Calculated density, elastic constant C44 and transverse speed of sound for 9 crystals that contain indium. Method PBEsol, program unnamed.

| crystal | density (g/cm³) | C44 (GPa) | transverse speed of sound (km/s) |
|---|---|---|---|
| Ba3InO (Pm-3m) | 5.67 | 19 | 1.76 |
| AlInSbAs (P3m1) | 4.91 | 21 | 2.32 |
| InSb (zinc blende) | 5.67 | 27 | 1.91 |
| InAs (zinc blende) | 5.59 | 36 | 2.18 |
| Y3InN (Pm-3m) | 6.09 | 67 | 3.39 |
| InPO4 (I4_1/amd) | 5.24 | 68 | 3.40 |
| ScIn3C3 (P6_3/mmc) | 6.66 | 72 | 3.33 |
| LuIn3C3 (P6_3/mmc) | 8.42 | 75 | 3.09 |
| YIn3C3 (P6_3/mmc) | 6.96 | 76 | 3.42 |

Range of transverse speed of sound: from 1.76 km/s for Ba3InO to 3.42 km/s for YIn3C3. In most rows a higher transverse speed of sound goes with a higher elastic constant C44. Exception: Y3InN has the higher transverse speed of sound (3.39 km/s vs 3.09 km/s for LuIn3C3), but its elastic constant C44 is lower (67 GPa vs 75 GPa). Averaged over the 3 crystals that contain carbon, the transverse speed of sound is 3.28 km/s. Over the rest it is 2.49 km/s.